# Calculated mean nearest-neighbour distance and net spin moment per atom for films with (100) faces

This table holds the mean nearest-neighbour distance and net spin moment per atom of 12 films with (100) faces, calculated with PBE in VASP.

| crystal | crystal structure | film | mean nearest-neighbour distance (Å) | net moment per atom (μB) |
|---|---|---|---|---|
| CaTiBePb2(100) | P4/nmm | 9.0 Å | 2.6746 | 0.0 |
| NiPdPt2(100) | – | 9 Å, Ni at the surface | 2.6659 | 0.5 |
| TiBrCl(100) | P4/nmm | 4.6 Å | 2.5721 | 0.7 |
| Ti5Al9Co6(100) | – | 10 Å, Co at the surface | 2.5013 | 0.0 |
| Fe2As(100) | P4/nmm | 5.5 Å | 2.4421 | 1.6 |
| FeNi2(100) | I4/mmm | 5.0 Å | 2.4172 | 1.4 |
| Fe2Co(100) | Fmmm | 5.7 Å | 2.3603 | 2.4 |
| CrTeC(100) | Pmn2_1 | 8.5 Å | 2.0143 | 0.7 |
| V2SeO3(100) | – | 9 Å, Se at the surface | 1.9460 | 0.4 |
| V2SO3(100) | – | 9 Å, S at the surface | 1.9198 | 0.3 |
| NbVO4(100) | I-4m2 | 7.8 Å | 1.9092 | 0.3 |
| VO2(100) | P4_2/mnm | 6.9 Å | 1.8417 | 0.3 |

I see no clear relation between mean nearest-neighbour distance and net spin moment per atom in this table.